We ran GLLB-SC calculations in GPAW 26.7.0 for 7 crystals of space group R3m. The table shows the resulting band gap and effective electron mass. The structures used here come from an earlier relaxation with r2SCAN, which is another method. The column with mean atomic mass is not a result of the calculations. It follows directly from the formula.

| crystal | mean atomic mass (u) | band gap (eV) | electron mass (mₑ) |
|---|---|---|---|
| BaSbH | 87 | 1.2 | 0.41 |
| ZnHgS2 | 83 | 1.2 | 0.11 |
| GeSnSeS | 76 | 0.6 | 0.30 |
| BaAsH | 71 | 1.8 | 0.45 |
| BaPH | 56 | 2.1 | 0.48 |
| Ba3AsPO8 | 50 | 7.7 | 0.59 |
| LiCNO | 12 | 8.1 | 0.70 |

Crystals with a larger effective electron mass tend to have a larger band gap as well. Not all crystals follow it. GeSnSeS has a larger effective electron mass than ZnHgS2, 0.30 mₑ versus 0.11 mₑ. Its band gap, however, is smaller: 0.6 eV versus 1.2 eV.